This table covers 13 point defects in crystals that contain tungsten. For each of them it gives the density of states near the Fermi level and maximum shift of a host atom. The values come from PBEsol calculations run in the unnamed plane-wave code.

\begin{tabular}{lrrrr}
\hline
crystal & crystal structure & defect & DOS within 0.4 eV of the Fermi level (states/eV per atom) & max. shift of a host atom (Å) \\
\hline
VWS4 & – & S vacancy (next to 2 V and 1 W), sheet, cell of 35 atoms & 0.4 & 0.474 \\
NbWSi2C4 & P3m1 & Si vacancy (site 1 of 2), cell of 31 atoms & 0.4 & 0.221 \\
SrW2O6 & C2/m & O vacancy (site 1 of 2), cell of 26 atoms & 0.1 & 0.164 \\
Zr2W2C3 & R3m & C interstitial, cell of 29 atoms & 0.4 & 0.115 \\
WSiC2 & P6\_3mc & W vacancy, cell of 31 atoms & 0.3 & 0.108 \\
W2MoN3 & P-6m2 & Mo vacancy, +2\% biaxial strain in the (0001) plane, cell of 23 atoms & 0.5 & 0.091 \\
TaWSi4 & C2/m & Si vacancy (next to 5 Si, 3 Ta and 2 W), cell of 35 atoms & 0.3 & 0.087 \\
Ti4Al2WC3 & R3m & Ti vacancy (site 4 of 4), cell of 39 atoms & 0.4 & 0.057 \\
Nb2W2AsP3 & Fmm2 & W-on-Nb antisite, cell of 24 atoms & 0.4 & 0.042 \\
W7Mo & C2/m & Mo vacancy, cell of 31 atoms & 0.5 & 0.030 \\
W & bcc & W vacancy, cell of 31 atoms & 0.5 & 0.025 \\
NbWMo & P3m1 & W-on-Nb antisite, cell of 27 atoms & 0.5 & 0.019 \\
Nb4WMo5 & P4/mmm & Nb-on-W antisite, cell of 40 atoms & 0.6 & 0.014 \\
\hline
\end{tabular}

The maximum shift of a host atom ranges from 0.014 Å for the Nb-on-W antisite in Nb4WMo5 to 0.474 Å for the S vacancy in VWS4. The maximum shift of a host atom and the density of states near the Fermi level tend to move in opposite directions. This holds for most entries. An exception appears with the S vacancy in VWS4 and the W vacancy in WSiC2. With 0.474 Å, the S vacancy in VWS4 has the larger maximum shift of a host atom, while the W vacancy in WSiC2 has 0.108 Å. The density of states near the Fermi level of the S vacancy in VWS4, 0.4 states/eV per atom, is higher than the 0.3 states/eV per atom of the W vacancy in WSiC2.